# Films that contain titanium and their calculated surface energy and mean nearest-neighbour distance

The following table gives calculated values of surface energy and mean nearest-neighbour distance for 12 films that contain titanium. The calculations were carried out in LAMMPS at the EAM level.

```
crystal       crystal structure    film  surface energy (J/m²)  mean nearest-neighbour distance (Å)
TiNiCu(110)                I4mm   8.9 Å                    1.6                                 2.53
ZrTi2(10-10)             P6/mmm   8.1 Å                    1.4                                 2.81
TiMo(010)                  Cmmm  11.6 Å                    1.8                                 2.76
TiCu(100)                  Pnma   7.8 Å                    1.6                                 2.69
Ti2Ag(001)               I4/mmm  18.1 Å                    1.7                                 2.91
TiAl4(11-20)               R-3m   7.3 Å                    1.0                                 2.72
Ti2AlCu(001)             P2_1/m   7.5 Å                    1.6                                 2.64
TiTaW2(010)                Cmm2   4.6 Å                    2.1                                 2.74
ZrTi(100)                  Pmmn   7.6 Å                    1.6                                 2.97
TiTa2W3(100)               P2/m   5.6 Å                    2.8                                 2.68
TiTa3(110)                Fm-3m   7.0 Å                    1.8                                 2.80
TiMo2(010)               P2_1/m   6.6 Å                    1.9                                 2.71
```

The values of mean nearest-neighbour distance give no useful indication of the surface energy within this set of crystals. The calculated mean nearest-neighbour distance reaches its largest value for ZrTi(100), namely 2.97 Å, and its smallest for TiNiCu(110), namely 2.53 Å.